This table contains calculated values of maximum atomic spin moment and maximum gap near the Fermi level for 11 point defects in crystals that contain oxygen. All calculations were done in VASP using PBE. Before the calculations, the structures were relaxed using PBEsol.

| crystal | crystal structure | defect | max. spin moment of an atom (μB) | max. gap near the Fermi level (eV) |
|---|---|---|---|---|
| Al2CO | P-6m2 | Ti-doped, cell of 32 atoms | 0.6 | 1.7 |
| Ba2CaWO6 | I4/m | Ba vacancy, cell of 39 atoms | 0.1 | 2.9 |
| SiO2 | Ima2 | 6.25% N | 0.5 | 4.0 |
| CdMoSiO6 | P312 | O vacancy, cell of 26 atoms | 0.7 | 2.0 |
| AlGaO3 | Cm | Pb-doped, cell of 30 atoms | 0.2 | 1.8 |
| GeO2 | P4_2/mnm | P-doped, −2% biaxial strain in the (001) plane, cell of 24 atoms | 0.4 | 0.4 |
| BaO2 | I4/mmm | 25% F | 0.7 | 1.9 |
| ZrHf3O8 | Pmm2 | Bi-doped, cell of 24 atoms | 0.2 | 3.3 |
| YNbO4 | P2/c | 12.5% N | 0.4 | 2.0 |
| ZrO2 | I4_1/amd | Nb-doped, cell of 30 atoms | 0.6 | 3.5 |
| SiGeO4 | Cmmm | 12.5% N, +2% biaxial strain in the (001) plane | 0.6 | 1.1 |

The maximum gap near the Fermi level is largest for SiO2 with 6.25% N (4.0 eV) and smallest for P-doped GeO2 (0.4 eV). A clear trend of the maximum gap near the Fermi level with the maximum atomic spin moment is not found for these crystals.